Volume per atom, effective electron mass, minimum direct gap and formation energy of crystals that contain phosphorus

The table below lists volume per atom, effective electron mass, minimum direct gap and formation energy for 12 crystals that contain phosphorus. All values were calculated with PBE+D3(BJ) in VASP.

\begin{tabular}{lrrrr}
\hline
crystal & volume per atom (Å³) & electron mass (mₑ) & minimum direct gap (eV) & formation energy (eV/atom) \\
\hline
AlB5P6 (Amm2) & 16.30 & 0.19 & 0.860 & 0.154 \\
P2Se3 (Pnma) & 21.72 & 0.21 & 0.784 & 0.023 \\
Al4SbAs2P (Amm2) & 23.60 & 0.21 & 0.687 & -0.323 \\
AlGa2B3P6 (Amm2) & 19.81 & 0.22 & 0.906 & 0.516 \\
AlB7P8 (Fmm2) & 16.10 & 0.27 & 0.721 & 0.147 \\
SiPbAsP (R3m) & 27.26 & 0.32 & 0.862 & 0.091 \\
GePbAsP (R3m) & 28.76 & 0.33 & 0.394 & 0.128 \\
Al2B4PN5 (Amm2) & 12.64 & 0.46 & 0.987 & -0.339 \\
GaB5PN5 (Amm2) & 10.60 & 0.48 & 1.148 & -0.617 \\
SiPBr (Ima2) & 26.21 & 0.50 & 1.271 & -0.084 \\
TiPI (P3m1) & 22.86 & 0.78 & 0.720 & -0.725 \\
SbPN2Cl4 (Cm) & 24.66 & 1.31 & 2.505 & -0.369 \\
\hline
\end{tabular}

Effective electron mass and formation energy mostly move in opposite directions. Where the effective electron mass is larger, the formation energy is usually lower. Against this, GePbAsP has a larger effective electron mass than Al4SbAs2P (0.33 mₑ against 0.21 mₑ). Its formation energy, 0.128 eV/atom, is higher than that of Al4SbAs2P, -0.323 eV/atom.